11 films with (010) faces that contain sulfur, electron affinity, ionisation energy, mean nearest-neighbour distance and minimum direct gap. All values calculated with HSE06 in the unnamed code.

```
crystal          crystal structure    film  electron affinity (eV)  ionisation energy (eV)  mean nearest-neighbour distance (Å)  minimum direct gap (eV)
Ag2GeTeS2(010)                Imm2  17.8 Å                   4.471                    5.55                               2.3773                    1.077
Pb7Se2S5(010)                 C2/m   8.5 Å                   3.643                    4.72                               2.7416                    1.079
Mg6Se5S(010)                  C2/m   5.7 Å                   4.057                    5.08                               2.6202                    1.080
Ga2In2Te5S(010)                 Cm   4.2 Å                   4.079                    6.09                               2.5628                    2.053
ZnCd2Hg2S5(010)                 Cm   6.1 Å                   3.974                    6.32                               2.4163                    2.348
SrS3(010)                     Aea2   4.0 Å                   2.659                    5.24                               2.3043                    2.576
Sc2TeS2(010)                  Immm   5.1 Å                   3.502                    6.15                               2.5360                    2.746
MgHgS2(010)                     Cm   8.2 Å                   3.948                    6.70                               2.4212                    2.755
YS2(010)                      C2/m   8.5 Å                   2.741                    5.58                               2.4629                    2.854
Ba2SrS3(010)                  Immm   9.3 Å                   1.677                    4.89                               3.0747                    3.216
Mg2CdSeS2(010)              Cmc2_1   3.6 Å                   2.815                    6.78                               2.3996                    3.965
```

As a tendency, minimum direct gap is smaller in crystals whose electron affinity is larger. Ga2In2Te5S(010) and Pb7Se2S5(010) depart from this. The electron affinity of Ga2In2Te5S(010) is larger (4.079 eV against 3.643 eV), but its minimum direct gap is larger (2.053 eV against 1.079 eV). Minimum direct gap ranges from 1.077 eV for Ag2GeTeS2(010) to 3.965 eV for Mg2CdSeS2(010).